Listed below are 10 crystals that contain silicon together with their mean nearest-neighbour distance and net spin moment per atom, as calculated in the unnamed code at the PBE level.

| crystal | mean nearest-neighbour distance (Å) | net moment per atom (μB) |
|---|---|---|
| TiPd6Si3Ge3 (P3m1) | 2.53 | 0.07 |
| Co5Ni3Si2Ge2 (Pmm2) | 2.33 | 0.08 |
| Co5Ru3Si2Ge2 (Pmm2) | 2.38 | 0.10 |
| TiSi2 (fluorite) | 2.58 | 0.11 |
| Co3RuSiGe (Pm) | 2.36 | 0.13 |
| Mn2SiGe (P2_1) | 2.33 | 0.50 |
| FeSi (C2/m) | 2.35 | 0.54 |
| FeSiO3 (C2/c) | 1.71 | 0.80 |
| Co2SiO4 (spinel) | 1.79 | 0.86 |
| AlCo4SiO8 (F-43m) | 1.81 | 0.93 |

As a general trend, a crystal with a larger mean nearest-neighbour distance tends to have a smaller net spin moment per atom. Compare Co3RuSiGe with Co5Ni3Si2Ge2. The mean nearest-neighbour distance is 2.36 Å for Co3RuSiGe and 2.33 Å for Co5Ni3Si2Ge2, so Co3RuSiGe has the larger mean nearest-neighbour distance, but its net spin moment per atom is larger: 0.13 μB against 0.08 μB. The mean net spin moment per atom is 0.86 μB among the 3 crystals that contain oxygen and 0.22 μB among those that do not.